# Crystals of space group I-4 that contain antimony: calculated volume per atom and density

Here I report calculated volume per atom and density for 6 crystals of space group I-4 that contain antimony. All values come from PET-OMat-S calculations carried out in UPET.

| crystal | volume per atom (Å³) | density (g/cm³) |
|---|---|---|
| AlGa4Sb5 | 30.1 | 5.05 |
| Al5SbP4 | 22.4 | 2.82 |
| Ga4SbAsP2 | 23.6 | 4.72 |
| Al4SbAsP2 | 23.6 | 3.23 |
| AlGaIn2Sb4 | 33.1 | 5.09 |
| AlIn4Sb5 | 35.2 | 5.17 |

I find the largest volume per atom for AlIn4Sb5 and the smallest for Al5SbP4, at 35.2 Å³ and 22.4 Å³ respectively. Crystals with a higher density tend to have a larger volume per atom as well.

The density of a crystal is its mean atomic mass divided by its volume per atom. Expressed with u and Å³, this ratio times 1.6605 is the density in g/cm³. I find a mean volume per atom of 23.2 Å³ for the 3 crystals that contain phosphorus, and of 32.8 Å³ for all others. Calculations of this type leave open whether each crystal can be made. Several of them are known only on paper.